The table below gives the band gap, surface energy relative to the bulk and H2 and ionisation energy of 7 films that contain silicon, all calculated with r2SCAN in the unnamed plane-wave code.

```
crystal	crystal structure	film	band gap (eV)	surface energy against bulk and H2 (J/m²)	ionisation energy (eV)
Si5C(100)	I-4m2	7.1 Å, H-capped	0.370	-0.355	4.21
SiGe2Sn(100)	Pmn2_1	10.3 Å, H-capped	1.187	0.275	4.61
Si3Sn(11-20)	R3m	12.2 Å, H-capped	1.086	0.083	4.64
Si2Ge3Sn(11-20)	P3m1	8.1 Å, H-capped	1.412	0.194	4.67
SiGe(001)	C2/c	7.2 Å, H-capped	1.195	0.180	4.68
Si2Sn(100)	Imma	6.1 Å, H-capped	1.137	0.149	4.74
SiSn(010)	Cm	6.3 Å, H-capped	1.467	0.233	4.83
```

Of all the crystals here, SiSn(010) has the highest ionisation energy (4.83 eV) and Si5C(100) the lowest (4.21 eV). The table suggests that the band gap tends to be larger in crystals whose ionisation energy is higher, at least as a rule. Take Si2Sn(100) and Si2Ge3Sn(11-20), which do not fit: the ionisation energy of Si2Sn(100) is higher (4.74 eV, against 4.67 eV for Si2Ge3Sn(11-20)), whilst its band gap is smaller (1.137 eV, against 1.412 eV).